We consider 11 films that contain manganese. Their density of states near the Fermi level and net spin moment per atom, given in the table, are results of PBE calculations carried out in SIESTA. Before these calculations, the structures were relaxed with a different method, PBEsol.

| crystal | crystal structure | film | DOS within 0.2 eV of the Fermi level (states/eV per atom) | net moment per atom (μB) |
|---|---|---|---|---|
| MnFeNi2(100) | I-4m2 | 5.2 Å | 1.1 | 1.88 |
| MnFe2(001) | Fmmm | 5.9 Å | 1.3 | 1.81 |
| Mn2Cu3(100) | C2/m | 3.7 Å | 0.7 | 1.70 |
| Mn2ZnAl(110) | P4/mmm | 3.8 Å | 1.0 | 1.69 |
| Mn3Sn(0001) | P6_3/mmc | 8.5 Å | 1.0 | 1.68 |
| MnZn(110) | CsCl type | 6.2 Å | 0.8 | 1.67 |
| LaMn2Ge2(101) | I4/mmm | 3.8 Å | 0.9 | 1.27 |
| LiMnAs(100) | P4/nmm | 7.6 Å | 0.5 | 0.83 |
| MnAlGe(001) | P4/nmm | 17.5 Å | 0.5 | 0.70 |
| ScMnNi2P2(010) | Pmc2_1 | 13.7 Å | 0.7 | 0.51 |
| NaMnH4(010) | Cmmm | 6.8 Å | 0.2 | 0.48 |

In most cases, the crystals whose density of states near the Fermi level is higher are also those whose net spin moment per atom is larger. The tendency does not hold in every case. Compare LaMn2Ge2(101) and Mn2Cu3(100): the former has the higher density of states near the Fermi level (0.9 states/eV per atom against 0.7 states/eV per atom), but its net spin moment per atom is smaller (1.27 μB against 1.70 μB). Among these crystals, MnFe2(001) has the highest density of states near the Fermi level and NaMnH4(010) the lowest.